# Computed mean nearest-neighbour distance, formation energy and minimum direct gap of selected crystals of space group R3m that contain sulfur

The table lists the mean nearest-neighbour distance, formation energy and minimum direct gap of 18 crystals of space group R3m that contain sulfur, as calculated at the r2SCAN level with VASP. No conclusion on whether each of these crystals can be made is drawn from calculations of this kind. Some exist only on paper.

```json
[
  {"crystal": "HgPbS2", "mean nearest-neighbour distance (Å)": 2.62, "formation energy (eV/atom)": -0.349, "minimum direct gap (eV)": 1.18},
  {"crystal": "MgZn2S3", "mean nearest-neighbour distance (Å)": 2.35, "formation energy (eV/atom)": -1.193, "minimum direct gap (eV)": 2.98},
  {"crystal": "Mg5Te4S", "mean nearest-neighbour distance (Å)": 2.68, "formation energy (eV/atom)": -1.132, "minimum direct gap (eV)": 2.47},
  {"crystal": "ZnBeTeS", "mean nearest-neighbour distance (Å)": 2.34, "formation energy (eV/atom)": -0.595, "minimum direct gap (eV)": 1.43},
  {"crystal": "ZnHg2PbS4", "mean nearest-neighbour distance (Å)": 2.52, "formation energy (eV/atom)": -0.403, "minimum direct gap (eV)": 0.78},
  {"crystal": "ZnHgS2", "mean nearest-neighbour distance (Å)": 2.39, "formation energy (eV/atom)": -0.550, "minimum direct gap (eV)": 0.78},
  {"crystal": "KNbS3", "mean nearest-neighbour distance (Å)": 2.50, "formation energy (eV/atom)": -1.182, "minimum direct gap (eV)": 1.58},
  {"crystal": "Zn2HgS3", "mean nearest-neighbour distance (Å)": 2.36, "formation energy (eV/atom)": -0.683, "minimum direct gap (eV)": 1.11},
  {"crystal": "BeHgS2", "mean nearest-neighbour distance (Å)": 2.20, "formation energy (eV/atom)": -0.562, "minimum direct gap (eV)": 1.20},
  {"crystal": "Mg2Zn2SeS3", "mean nearest-neighbour distance (Å)": 2.40, "formation energy (eV/atom)": -1.273, "minimum direct gap (eV)": 2.40},
  {"crystal": "Be4CdSe2S3", "mean nearest-neighbour distance (Å)": 2.19, "formation energy (eV/atom)": -0.940, "minimum direct gap (eV)": 2.54},
  {"crystal": "BiSbS3", "mean nearest-neighbour distance (Å)": 2.66, "formation energy (eV/atom)": 0.293, "minimum direct gap (eV)": 0.74},
  {"crystal": "AuSbS2", "mean nearest-neighbour distance (Å)": 2.52, "formation energy (eV/atom)": 0.031, "minimum direct gap (eV)": 0.33},
  {"crystal": "SnPb4TeS4", "mean nearest-neighbour distance (Å)": 3.00, "formation energy (eV/atom)": -0.577, "minimum direct gap (eV)": 0.56},
  {"crystal": "ZnAl4As4S", "mean nearest-neighbour distance (Å)": 2.40, "formation energy (eV/atom)": -0.697, "minimum direct gap (eV)": 1.91},
  {"crystal": "MgZn3Se2S2", "mean nearest-neighbour distance (Å)": 2.39, "formation energy (eV/atom)": -1.068, "minimum direct gap (eV)": 2.17},
  {"crystal": "Zn2TeS", "mean nearest-neighbour distance (Å)": 2.42, "formation energy (eV/atom)": -0.692, "minimum direct gap (eV)": 0.78},
  {"crystal": "Zn3Hg2Se4S", "mean nearest-neighbour distance (Å)": 2.46, "formation energy (eV/atom)": -0.583, "minimum direct gap (eV)": 0.40}
]
```

A larger minimum direct gap is, in most cases, accompanied by a lower formation energy. Not every pair fits. For HgPbS2 the minimum direct gap is 1.18 eV and the formation energy is -0.349 eV/atom. For Zn3Hg2Se4S they are 0.40 eV and -0.583 eV/atom. The formation energy of HgPbS2 is higher, although its minimum direct gap is larger. An exception is likewise recorded for BeHgS2 relative to Zn2TeS. The larger minimum direct gap belongs to BeHgS2, at 1.20 eV against 0.78 eV, yet a formation energy of -0.562 eV/atom is obtained for BeHgS2, which is higher than the -0.692 eV/atom of Zn2TeS.